The table lists the band gaps of 6 crystals of space group R-3, calculated with PBEsol in FLEUR MaX-R8.1. Structures used here come from an earlier relaxation with LDA. No calculation is needed for the mean atomic mass, which follows from the formula.

| crystal | mean atomic mass (u) | band gap (eV) |
|---|---|---|
| MgTiO3 | 24.03 | 3.7 |
| YMo6S8 | 61.41 | 0.0 |
| Ba6Na2BiSbO12 | 63.30 | 2.3 |
| MgGeO3 | 28.99 | 4.2 |
| LuMo6S8 | 67.14 | 0.0 |
| CdSnO3 | 55.82 | 1.2 |

A higher mean atomic mass is, as a rule, accompanied by a smaller band gap. Ba6Na2BiSbO12 departs from this pattern relative to YMo6S8. Its mean atomic mass is higher, 63.30 u against 61.41 u, while its band gap is larger, 2.3 eV against 0.0 eV.